### Density of states near the Fermi level and surface energy for a set of films with (10-10) faces

The table below lists the density of states near the Fermi level and surface energy of 7 films with (10-10) faces, all of which were calculated with PBE in Quantum ESPRESSO.

```
crystal,crystal structure,film,DOS within 0.2 eV of the Fermi level (states/eV per atom),surface energy (J/m²)
ZnNiSn2(10-10),P-3m1,3.7 Å,0.738,0.680
YMgTl(10-10),P-62m,6.5 Å,1.145,1.122
CoRh(10-10),R-3m,6.1 Å,1.525,2.228
Ti(10-10),P6/mmm,14.5 Å,1.216,2.404
TaNbC2(10-10),R-3m,3.7 Å,0.496,2.763
SiC(10-10),NiAs type,9.9 Å,0.416,2.993
LiC6(10-10),P6/mmm,3.7 Å,0.185,3.498
```

Among these crystals, LiC6(10-10) has the highest surface energy, at 3.498 J/m², while ZnNiSn2(10-10) has the lowest, at 0.680 J/m². In most cases, the crystals whose surface energy is higher are those whose density of states near the Fermi level is lower. This tendency does not hold everywhere. CoRh(10-10) has a higher surface energy than ZnNiSn2(10-10) (2.228 J/m² against 0.680 J/m²), yet its density of states near the Fermi level of 1.525 states/eV per atom is higher than the 0.738 states/eV per atom of ZnNiSn2(10-10).